Calculated minimum direct gaps of crystals that contain scandium

The minimum direct gaps of 7 crystals that contain scandium were calculated with DSH in VASP, and the results are collected in the following table. Prior to these calculations, all structures were relaxed with PBEsol. The mean atomic mass listed in the table is obtained from the formula and does not depend on the calculations.

```
crystal           minimum direct gap (eV)  mean atomic mass (u)
YSc2InN4 (P2/m)                      1.98                    44
ScInN2 (Pmma)                        2.29                    47
Sc2AlInN4 (P2/m)                     3.04                    36
Sc2GaInN4 (P2/m)                     3.38                    41
ScAlN2 (Pmc2_1)                      3.63                    25
ScGaN2 (Pmc2_1)                      4.00                    36
ScNbO4 (Cmmm)                        4.43                    34
```

Minimum direct gap and mean atomic mass are negatively correlated in this set: crystals whose minimum direct gap is larger mostly have a lower mean atomic mass. Compared with YSc2InN4, ScInN2 combines a larger minimum direct gap (2.29 eV versus 1.98 eV) with a higher mean atomic mass (47 u versus 44 u), contrary to the tendency stated above. The mean minimum direct gap is 2.67 eV for the 4 crystals that contain indium and 4.02 eV for all other crystals in the table.